### Crystals of three elements: calculated mean nearest-neighbour distance and shear modulus

For this numerical experiment the mean nearest-neighbour distance and shear modulus of 8 crystals of three elements were calculated with PET-OMAD-S, using UPET, and the results are collected in the following table.

```json
[
  {"crystal": "SnSiO4", "structure": "I4_1/a", "mean nearest-neighbour distance (Å)": 1.7348, "shear modulus (GPa)": 70},
  {"crystal": "Ta5NbN3", "structure": "Cm", "mean nearest-neighbour distance (Å)": 2.1364, "shear modulus (GPa)": 122},
  {"crystal": "Ta2VN3", "structure": "P-6m2", "mean nearest-neighbour distance (Å)": 2.1508, "shear modulus (GPa)": 212},
  {"crystal": "Zn3Pt4Si3", "structure": "P2/m", "mean nearest-neighbour distance (Å)": 2.4399, "shear modulus (GPa)": 50},
  {"crystal": "Ca2ZnP2", "structure": "I4/mmm", "mean nearest-neighbour distance (Å)": 2.4505, "shear modulus (GPa)": 16},
  {"crystal": "Cd2TeS", "structure": "Cm", "mean nearest-neighbour distance (Å)": 2.6048, "shear modulus (GPa)": 14},
  {"crystal": "BaNaSi4", "structure": "P2/m", "mean nearest-neighbour distance (Å)": 2.6256, "shear modulus (GPa)": 33},
  {"crystal": "Na3Li3Sb2", "structure": "P-6m2", "mean nearest-neighbour distance (Å)": 2.9198, "shear modulus (GPa)": 12}
]
```

Within the table, Na3Li3Sb2 has the largest mean nearest-neighbour distance, at 2.9198 Å, while SnSiO4 has the smallest, at 1.7348 Å. Crystals with a higher shear modulus tend to have a smaller mean nearest-neighbour distance, although the trend is not strict. Not all crystals follow the trend, as Ta2VN3 and SnSiO4 show. The shear modulus is higher for Ta2VN3 (212 GPa versus 70 GPa), but the mean nearest-neighbour distance of Ta2VN3, 2.1508 Å, is larger than that of SnSiO4, 1.7348 Å.